Table of substitution energy and maximum atomic spin moment: nickel-doped crystals

Each of the 12 nickel-doped crystals below was calculated with PBEsol in GPAW 26.7.0, and the table gives the resulting substitution energy and maximum atomic spin moment.

```
crystal    crystal structure                      defect  substitution energy (eV)  max. spin moment of an atom (μB)
HfCo2            cubic Laves  Ni-doped, cell of 24 atoms                     −0.14                               0.4
LaCoCuSi2              I-4m2  Ni-doped, cell of 25 atoms                     −0.46                               0.6
MgZnAl4S8              F-43m  Ni-doped, cell of 28 atoms                      2.56                               0.6
LiFeAs                P4/nmm  Ni-doped, cell of 24 atoms                      0.97                               1.2
MgZn2O3               P6_3mc  Ni-doped, cell of 36 atoms                      2.60                               1.5
MgZn3O4                   Pm  Ni-doped, cell of 32 atoms                      2.48                               1.5
Co                       fcc  Ni-doped, cell of 27 atoms                     −0.04                               1.7
Co23B6                 Fm-3m  Ni-doped, cell of 29 atoms                      0.27                               1.9
CrF3                    R-3c  Ni-doped, cell of 32 atoms                      3.63                               2.7
FeCo               CsCl type  Ni-doped, cell of 32 atoms                      0.19                               2.7
FePd                    R-3m  Ni-doped, cell of 32 atoms                     −0.19                               2.9
BiFeO3                   R3c  Ni-doped, cell of 30 atoms                      1.46                               3.6
```

Sorted by maximum atomic spin moment, the crystals show no clear pattern in their substitution energies.

For these energies, the defects are taken as neutral and the atoms are exchanged with the pure elements.